Calculated density of states near the Fermi level and surface energy of films that contain lithium

Here are the density of states near the Fermi level and surface energy of 11 films that contain lithium, as obtained from LDA calculations with VASP.

| crystal | crystal structure | film | DOS within 0.2 eV of the Fermi level (states/eV per atom) | surface energy (J/m²) |
|---|---|---|---|---|
| Li2CuO2(010) | Immm | 5.4 Å | 0.190 | 0.8 |
| Li3Sb(111) | Cu3Au type | 9.5 Å | 0.421 | 0.5 |
| LiMg2Sn(010) | Cm | 8.3 Å | 0.218 | 0.6 |
| Li3AlMo2O6(100) | C2/m | 13.5 Å | 0.248 | 2.7 |
| LiHg3(0001) | P6_3/mmc | 4.7 Å | 0.418 | 0.6 |
| Li2FeNiO4(100) | I-4m2 | 5.9 Å | 0.583 | 0.8 |
| LiCu2Sn(10-10) | P6_3/mmc | 7.3 Å | 0.440 | 1.7 |
| LiFeS2(10-10) | P-3m1 | 11.6 Å | 0.533 | 0.6 |
| LiAg2(001) | P2/m | 13.5 Å | 0.311 | 0.9 |
| LiZn(001) | Fd-3m | 4.5 Å | 0.409 | 1.0 |
| LiInO(110) | P4/mmm | 6.2 Å | 0.183 | 0.6 |

The density of states near the Fermi level ranges from 0.183 states/eV per atom for LiInO(110) up to 0.583 states/eV per atom for Li2FeNiO4(100). For this set, knowing the density of states near the Fermi level tells you little about the surface energy.